Below are 12 films that contain tungsten. For each one, unnamed-code calculations at the r2SCAN level give the surface energy, density of states near the Fermi level and mean nearest-neighbour distance shown.

| crystal | crystal structure | film | surface energy (J/m²) | DOS within 0.2 eV of the Fermi level (states/eV per atom) | mean nearest-neighbour distance (Å) |
|---|---|---|---|---|---|
| YWO4(010) | Cmmm | 13.8 Å | 0.7 | 0.48 | 1.9976 |
| TiIr2WO8(001) | Immm | 9.8 Å | 1.0 | 0.27 | 1.9367 |
| NbWO4(100) | Cmmm | 7.0 Å | 1.5 | 0.70 | 1.9386 |
| W2Si3Ge(010) | Amm2 | 6.9 Å | 2.2 | 0.57 | 2.5201 |
| RuWN(100) | P4/nmm | 5.6 Å | 2.4 | 0.87 | 2.0446 |
| Pt3W(100) | I4/mmm | 7.8 Å | 2.4 | 0.54 | 2.6293 |
| TaW2Si6(100) | C2/m | 15.8 Å | 2.4 | 0.39 | 2.5753 |
| W2SiC(11-20) | P-6m2 | 7.4 Å | 2.7 | 0.44 | 2.1999 |
| TaW(010) | Cmmm | 9.3 Å | 2.9 | 0.74 | 2.7336 |
| TiW2(010) | Cmmm | 6.7 Å | 2.9 | 1.09 | 2.6918 |
| TaW6(010) | Fmmm | 11.2 Å | 3.4 | 0.62 | 2.7092 |
| W4Mo(0001) | R-3m | 18.2 Å | 3.8 | 0.44 | 2.6548 |

Sort the table by mean nearest-neighbour distance, and the surface energy mostly increases along with it. The tendency breaks for TaW(010) and W4Mo(0001). With 2.7336 Å against 2.6548 Å, the mean nearest-neighbour distance of TaW(010) is larger, yet its surface energy (2.9 J/m²) is lower than that of W4Mo(0001) (3.8 J/m²). Pt3W(100) (2.6293 Å) and W4Mo(0001) (2.6548 Å) hardly differ in mean nearest-neighbour distance. Their surface energy values, 2.4 J/m² and 3.8 J/m², differ clearly. Of all entries, W4Mo(0001) shows the highest surface energy (3.8 J/m²) and YWO4(010) the lowest (0.7 J/m²). The mean surface energy is 1.1 J/m² for the 3 crystals that contain oxygen and 2.8 J/m² for the rest.